The values in this table come from LDA calculations in CP2K 2026.2 and cover the mean nearest-neighbour distance and minimum direct gap of 15 sheets that contain oxygen.

```
crystal,form,mean nearest-neighbour distance (Å),minimum direct gap (eV)
Tl2O,2 layers,2.50,0.7
GaBCO,single layer,1.74,1.4
CrMoO6,single layer,1.70,1.4
CdSn3O4,single layer,2.15,1.4
AlBCO,single layer,1.69,2.3
SbBrO,single layer,2.53,2.7
Sn3PbO4,single layer,2.18,2.8
Si2CO2,single layer,1.70,2.8
BiBrO,single layer,2.60,2.8
CdPbO2,single layer,2.21,2.9
CdBiClO2,single layer,2.22,3.2
BiClO,single layer,2.55,3.3
CdMoSeO6,single layer,1.81,3.3
MgPbO2,single layer,2.07,3.3
Ge3Sb2O9,2 layers,1.76,3.8
```

BiBrO has the largest mean nearest-neighbour distance in the table, at 2.60 Å, and AlBCO the smallest, at 1.69 Å. In this table, the mean nearest-neighbour distance and the minimum direct gap show no clear relation.